Below are the maximum shift of a host atom, defect formation energy and outward shift of the neighbours of 12 point defects in crystals that contain platinum. All values were calculated with PET-OMat-S using UPET.

| crystal | crystal structure | defect | max. shift of a host atom (Å) | defect formation energy (eV) | mean outward shift of neighbours (Å) |
|---|---|---|---|---|---|
| NaPt2Se3 | P6_3mc | Na-on-Pt antisite (6-fold site), cell of 24 atoms | 0.352 | 1.37 | 0.293 |
| Zr6Ga2Pt | P-62m | Zr vacancy (14-fold site), cell of 26 atoms | 0.203 | 2.06 | −0.202 |
| PtIrMo6 | Pm-3 | Mo vacancy, cell of 31 atoms | 0.151 | 2.23 | −0.042 |
| VPt2Si3 | Pmc2_1 | V-on-Si antisite (9-fold site), cell of 24 atoms | 0.124 | 1.14 | 0.013 |
| NbPt2Si3 | Pmc2_1 | Si vacancy (next to 1 Nb, 5 Pt and 2 Si), cell of 23 atoms | 0.116 | 2.19 | −0.001 |
| Al6Cu3Pt | P3m1 | Cu vacancy (site 2 of 3), cell of 29 atoms | 0.116 | 0.60 | −0.049 |
| Al4CuPt | R-3m | Al vacancy (10-fold site), cell of 23 atoms | 0.109 | 2.15 | 0.003 |
| Hf2NiPtGe2 | P-4m2 | Pt-on-Hf antisite, cell of 24 atoms | 0.108 | 3.08 | −0.006 |
| AlPt3 | I4/mcm | Al vacancy, cell of 31 atoms | 0.086 | 0.69 | −0.013 |
| Fe6PdPt | P4/mmm | Fe vacancy (site 2 of 2), cell of 31 atoms | 0.071 | 1.33 | −0.041 |
| Pt2Mo | Immm | Pt-on-Mo antisite, cell of 27 atoms | 0.067 | −0.31 | 0.036 |
| AlCuPt2 | Pmmm | Cu vacancy, +1% biaxial strain in the (100) plane, cell of 31 atoms | 0.039 | 1.09 | −0.033 |

Of the crystals in the table, the Na-on-Pt antisite in NaPt2Se3 has the largest outward shift of the neighbours, at 0.293 Å, and the Zr vacancy in Zr6Ga2Pt the smallest, at −0.202 Å. We see no clear relation between the outward shift of the neighbours and the defect formation energy in this table.

The defects are neutral, and their energies are for atoms exchanged with the pure elements.